The defect formation energy and outward shift of the neighbours of platinum vacancies

For 10 platinum vacancies we tabulate the defect formation energy and outward shift of the neighbours. These are computed results, obtained with PBE+D3(BJ) using VASP 6.6.1.

```
crystal,crystal structure,defect,defect formation energy (eV),mean outward shift of neighbours (Å)
PtSnSe3S,P3m1,"Pt vacancy, cell of 23 atoms",3.22,-0.19
TiPtSe4,P-3m1,"Pt vacancy, cell of 23 atoms",3.15,-0.18
ZrPtTeSe3,P3m1,"Pt vacancy, cell of 23 atoms",2.73,-0.17
PtSn2S6,P-3m1,"Pt vacancy, cell of 35 atoms",3.77,-0.15
TiPt2Se6,P-3m1,"Pt vacancy, cell of 35 atoms",3.11,-0.13
PtSnSe2S2,P3m1,"Pt vacancy, cell of 23 atoms",3.32,-0.10
Pt3TeSe5,P3m1,"Pt vacancy (site 2 of 3), cell of 35 atoms",2.15,0.08
Pt5Se6S4,Cm,"Pt vacancy (site 2 of 5), cell of 29 atoms",3.05,0.08
PtSe2,CdI2 type,"Pt vacancy, cell of 26 atoms",2.21,0.09
PtTeS,P3m1,"Pt vacancy, cell of 26 atoms",1.90,0.19
```

Of the crystals listed, the Pt vacancy in PtTeS has the largest outward shift of the neighbours (0.19 Å) and the Pt vacancy in PtSnSe3S the smallest (−0.19 Å). The outward shift of the neighbours and the defect formation energy tend to move in opposite directions: a larger outward shift of the neighbours mostly goes with a lower defect formation energy. One case running against this is the Pt vacancy in PtSnSe2S2, whose outward shift of the neighbours (−0.10 Å) exceeds that of the Pt vacancy in ZrPtTeSe3 (−0.17 Å) while its defect formation energy (3.32 eV) is higher than that of the Pt vacancy in ZrPtTeSe3 (2.73 eV). Compare also the Pt vacancy in PtSn2S6 with the Pt vacancy in PtSnSe3S. Of the two, the Pt vacancy in PtSn2S6 has the larger outward shift of the neighbours, −0.15 Å as opposed to −0.19 Å, and yet the higher defect formation energy, 3.77 eV as opposed to 3.22 eV. Of the crystals in the table, 3 contain tin. Their outward shift of the neighbours averages −0.15 Å, against −0.01 Å for the others.

The defects are neutral, and their energies refer to atoms exchanged with the pure elements.